## Calculated surface energy and mean nearest-neighbour distance for films with (11-20) faces that contain phosphorus

Computed values of the surface energy and mean nearest-neighbour distance are given for 10 films with (11-20) faces that contain phosphorus. We used PET-OMat-S within UPET.

\begin{tabular}{lrrrr}
\hline
crystal & crystal structure & film & surface energy (J/m²) & mean nearest-neighbour distance (Å) \\
\hline
AlBPN(11-20) & P3m1 & 11.1 Å & 1.22 & 1.733 \\
CuSi2P3(11-20) & P3m1 & 5.6 Å & 0.47 & 2.238 \\
AlGa4P5(11-20) & R3m & 3.8 Å & 0.61 & 2.312 \\
AlInP2(11-20) & P3m1 & 6.0 Å & 0.65 & 2.400 \\
Ga4SbAsP2(11-20) & R3m & 4.1 Å & 0.42 & 2.380 \\
In2SbP(11-20) & P3m1 & 17.8 Å & 0.28 & 2.647 \\
Al2AsP(11-20) & R3m & 17.9 Å & 0.77 & 2.393 \\
ZnSiP2(11-20) & P3m1 & 5.7 Å & 0.55 & 2.243 \\
In3P2N(11-20) & P3m1 & 5.9 Å & 0.56 & 2.346 \\
HfP(11-20) & P6\_3/mmc & 9.1 Å & 1.66 & 2.525 \\
\hline
\end{tabular}

The table gives no clear link between the surface energy and the mean nearest-neighbour distance. At 1.66 J/m², HfP(11-20) shows the highest surface energy of the set. In2SbP(11-20) shows the lowest, with 0.28 J/m².